Table of bulk modulus and transverse speed of sound for crystals of three elements

For 14 crystals of three elements I calculated the bulk modulus and transverse speed of sound with PET-MAD-S 1.6 in UPET. The results are in the table that follows.

\begin{tabular}{lrr}
\hline
crystal & bulk modulus (GPa) & transverse speed of sound (km/s) \\
\hline
Ga2Ag9Sn (P-3m1) & 75 & 1.329 \\
AlInBi2 (Pmmm) & 50 & 1.591 \\
Pb5Te4Se (C2/m) & 40 & 1.599 \\
InAuPd2 (P-3m1) & 122 & 1.649 \\
Cu2SiTe3 (Imm2) & 56 & 2.057 \\
BaSeO3 (P2\_1/m) & 50 & 2.284 \\
In4AsP3 (P3m1) & 63 & 2.412 \\
HfTaSi (Pnma) & 150 & 2.861 \\
GaIn2N3 (Imm2) & 151 & 3.193 \\
NbVSi2 (Pmmm) & 155 & 3.405 \\
TiWSi4 (Amm2) & 159 & 3.699 \\
Be2CdN2 (P-3m1) & 183 & 3.712 \\
TiVSi2 (R-3m) & 127 & 3.774 \\
TiNbSi4 (Pmma) & 142 & 4.406 \\
\hline
\end{tabular}

Crystals with a higher transverse speed of sound tend to have a higher bulk modulus as well, though not in every case. I find that BaSeO3 and Ga2Ag9Sn break the tendency. BaSeO3 has the higher transverse speed of sound (2.284 km/s to 1.329 km/s), while its bulk modulus, 50 GPa, is lower than that of Ga2Ag9Sn, 75 GPa. Be2CdN2 has the highest bulk modulus in the table, at 183 GPa, and Pb5Te4Se the lowest bulk modulus, at 40 GPa.